**Crystals of space group P-6m2 and their lattice parameter a, Young's modulus and minimum direct gap**

Calculations with rVV10 in VASP 6.6.1 gave the lattice parameter a, Young's modulus and minimum direct gap of 7 crystals of space group P-6m2. The table shows the results.

| crystal | a (Å) | Young's modulus (GPa) | minimum direct gap (eV) |
|---|---|---|---|
| W3MoTe8 | 3.606 | 69.00 | 0.8 |
| WMoTe4 | 3.605 | 66.28 | 0.8 |
| WMoSe4 | 3.360 | 79.62 | 1.2 |
| W3MoSe8 | 3.360 | 81.43 | 1.1 |
| WMoS4 | 3.216 | 93.40 | 1.4 |
| WMo3S8 | 3.216 | 92.16 | 1.4 |
| B2PN | 2.929 | 102.98 | 0.6 |

- There is an inverse trend between the lattice parameter a and the Young's modulus. Crystals with a larger lattice parameter a mostly show a lower Young's modulus.
- An exception is W3MoTe8. Its lattice parameter a of 3.606 Å is larger than the 3.605 Å of WMoTe4. Its Young's modulus of 69.00 GPa is higher than the 66.28 GPa of WMoTe4.
- The series WMoS4 93.40 GPa, WMoSe4 79.62 GPa, WMoTe4 66.28 GPa changes one element down a group. Its Young's modulus goes down at each step.